Crystals that contain hydrogen: calculated volume per atom and density

We calculated the volume per atom and density of 9 crystals that contain hydrogen with PBE in VASP. The results are collected in the table below. Unlike the other columns, the mean atomic mass is fixed by the formula and needs no calculation.

```
crystal,structure,volume per atom (Å³),mean atomic mass (u),density (g/cm³)
NaCuH3,P2_1,8.62,17.91,3.5
Al2H,R3m,12.56,18.32,2.4
AlH6,P4mm,13.34,4.72,0.6
CdH2,Cmmm,19.55,38.14,3.2
CsH3,P1,19.88,33.98,2.8
Na4H,Pm-3m,26.60,18.59,1.2
LaH,P6/mmm,28.86,69.96,4.0
WHCl6,Fm-3m,29.18,49.69,2.8
Rb2AlH4,P6/mmm,33.49,28.85,1.4
```

- The largest volume per atom in the table belongs to Rb2AlH4 (33.49 Å³), and the smallest to NaCuH3 (8.62 Å³).
- The table shows a tendency for the mean atomic mass to increase with the volume per atom. Some crystals do not fit this tendency.
- Na4H and CdH2 do not follow this tendency. Na4H has the larger volume per atom (26.60 Å³ against 19.55 Å³), but its mean atomic mass is lower (18.59 u against 38.14 u).